The table lists distance to the site's neighbours and maximum atomic spin moment for 8 point defects in crystals that contain tantalum. All values were calculated at the PBEsol level with the unnamed plane-wave code.

| crystal | crystal structure | defect | mean distance to neighbours (Å) | max. spin moment of an atom (μB) |
|---|---|---|---|---|
| GdTaO4 | C2/c | F-doped, cell of 24 atoms | 2.08 | 6.78 |
| TaAlCo2 | Heusler | W-doped, cell of 32 atoms | 2.52 | 1.03 |
| Ta3VO10 | Pm | 10% N | 1.98 | 0.66 |
| KTaO3 | cubic perovskite | 16.7% N | 2.04 | 0.56 |
| Ta2O5 | Cmmm | 5% N, +0.8% biaxial strain in the (001) plane | 1.94 | 0.50 |
| TaNbO5 | P2/m | P-doped, cell of 28 atoms | 2.48 | 0.41 |
| Ta3NbN4O4 | Cm | 12.5% C | 1.99 | 0.30 |
| ScTaO4 | P2/c | 12.5% Hf | 2.08 | 0.08 |

The maximum atomic spin moment does not follow the distance to the site's neighbours in any obvious way. The largest distance to the site's neighbours in the table belongs to W-doped TaAlCo2, at 2.52 Å. The smallest belongs to Ta2O5 with 5% N, at 1.94 Å.